Here we have 14 crystals of space group P-6m2, and for each of them the band gap, mean nearest-neighbour distance and formation energy as calculated with MS2. The calculations were run in GPAW 26.7.0.

<table>
<tr><th>crystal</th><th>band gap (eV)</th><th>mean nearest-neighbour distance (Å)</th><th>formation energy (eV/atom)</th></tr>
<tr><td>NaSrCO3F</td><td>3.88</td><td>1.8067</td><td>-2.31</td></tr>
<tr><td>BaScGeH</td><td>0.00</td><td>2.5370</td><td>-0.61</td></tr>
<tr><td>BaAgAs</td><td>0.00</td><td>2.9197</td><td>-0.79</td></tr>
<tr><td>Li3BrCl2</td><td>5.45</td><td>2.5984</td><td>-1.80</td></tr>
<tr><td>RbSrCO3F</td><td>4.64</td><td>1.8489</td><td>-2.43</td></tr>
<tr><td>Na3BrCl2</td><td>4.67</td><td>2.8475</td><td>-1.83</td></tr>
<tr><td>BaCuAs</td><td>0.00</td><td>2.7831</td><td>-0.76</td></tr>
<tr><td>LuBe2N2Cl</td><td>1.10</td><td>1.9764</td><td>-1.09</td></tr>
<tr><td>YBe2N2Cl</td><td>1.34</td><td>2.0022</td><td>-1.04</td></tr>
<tr><td>SiSn</td><td>0.56</td><td>2.4810</td><td>0.16</td></tr>
<tr><td>Be2InN2Cl</td><td>1.10</td><td>1.9624</td><td>-0.39</td></tr>
<tr><td>SiGe</td><td>0.77</td><td>2.3806</td><td>0.04</td></tr>
<tr><td>KSrCO3F</td><td>4.56</td><td>1.8298</td><td>-2.43</td></tr>
<tr><td>Be2GaN2Cl</td><td>1.06</td><td>1.9046</td><td>-0.49</td></tr>
</table>

If we separate out the 3 crystals that contain fluorine, their mean formation energy is -2.39 eV/atom, against -0.78 eV/atom for the rest. The band gap and the formation energy tend to run against each other. Where the band gap is larger, the formation energy is mostly lower. The tendency does not always hold. For Be2InN2Cl the band gap is 1.10 eV, for BaAgAs it is 0.00 eV. The formation energy of Be2InN2Cl is -0.39 eV/atom, which is higher than the -0.79 eV/atom of BaAgAs. Li3BrCl2 and KSrCO3F also fail to follow the pattern. The values 5.45 eV and 4.56 eV give Li3BrCl2 the larger band gap, but Li3BrCl2 reaches a formation energy of -1.80 eV/atom, which is higher than the -2.43 eV/atom of KSrCO3F. A calculation of this kind does not establish that each crystal can be made, and some of these are known only on paper.